# Calculated volume per atom, density and minimum direct gap for crystals that contain chlorine

This table holds calculated values of the volume per atom, density and minimum direct gap for 10 crystals that contain chlorine. The calculations were done in Quantum ESPRESSO 7.5 at the PBE level.

| crystal | structure | volume per atom (Å³) | density (g/cm³) | minimum direct gap (eV) |
|---|---|---|---|---|
| Ag2BrCl | R-3m | 23.46 | 5.9 | 0.8 |
| LiAg3Cl4 | C2/m | 21.07 | 4.7 | 1.5 |
| CsCdI2Cl | Pmmm | 38.88 | 4.6 | 1.7 |
| Tl3SbCl6 | Fm-3m | 36.24 | 4.3 | 1.5 |
| BaBrCl | P4/nmm | 33.29 | 4.2 | 4.4 |
| LiPdClO6 | P312 | 10.89 | 4.1 | 1.5 |
| K2YAuCl6 | Fm-3m | 30.71 | 3.1 | 2.5 |
| KCl | CsCl type | 27.90 | 2.2 | 5.1 |
| LiCl | NiAs type | 17.02 | 2.1 | 6.2 |
| KCl | rock salt | 32.14 | 1.9 | 5.1 |

There is a general tendency for the minimum direct gap to be smaller in crystals whose density is higher. An exception appears with CsCdI2Cl and LiPdClO6. The minimum direct gap of CsCdI2Cl is larger (1.7 eV, against 1.5 eV for LiPdClO6), even though CsCdI2Cl has the higher density (4.6 g/cm³, against 4.1 g/cm³). The 3 crystals that contain potassium have a mean minimum direct gap of 4.2 eV, while the others have a mean of 2.5 eV.